**Table of change in volume per atom and distance to the site's neighbours for point defects in crystals that contain sulfur**

Using VASP at the rev-vdW-DF2 level, we calculated the change in volume per atom and distance to the site's neighbours of 14 point defects in crystals that contain sulfur. The results are tabulated below.

```
crystal      crystal structure                                             defect  change in volume (%)  mean distance to neighbours (Å)
PdPtS4                    P2/m                         Sb-doped, cell of 24 atoms                  4.09                             2.56
WMoTeS3                   P3m1                         In-doped, cell of 24 atoms                  3.18                             2.58
W4Te3Se2S3                  Pm                                           12.5% Sb                  2.56                             2.87
WMoS4                    P-6m2                                             25% Cl                  1.77                             2.57
PdPtSe2S2                  P-1                                             25% Br                  1.49                             2.74
HfTiS4                   P-3m1                         Nb-doped, cell of 24 atoms                  0.07                             2.48
HfSnSe2S2                 P3m1                         In-doped, cell of 24 atoms                 −0.09                             2.74
Sb2Te2S                    R3m   25% Bi, +1.2% biaxial strain in the (0001) plane                 −0.19                             3.21
GaBS2                    P-6m2  12.5% C, −1.2% biaxial strain in the (0001) plane                 −0.33                             1.56
Ga3In5Se5S3                 Cm                                             20% Cd                 −0.35                             2.59
WMoSeS3                     Cm                         Fe-doped, cell of 24 atoms                 −0.52                             2.36
MoTeS                   P6_3mc                          P-doped, cell of 24 atoms                 −0.77                             2.43
PdPtSe3S                  P2_1                         Cl-doped, cell of 24 atoms                 −3.03                             2.62
SnSeS                     P3m1                                             25% As                 −4.51                             2.73
```

- In terms of change in volume per atom, the extremes are Sb-doped PdPtS4 (4.09 %) and SnSeS with 25% As (−4.51 %).
- No clear trend links the change in volume per atom to the distance to the site's neighbours across this set.
- For the 4 entries that contain tungsten, the mean change in volume per atom comes to 1.75 %. For all other entries it is −0.36 %.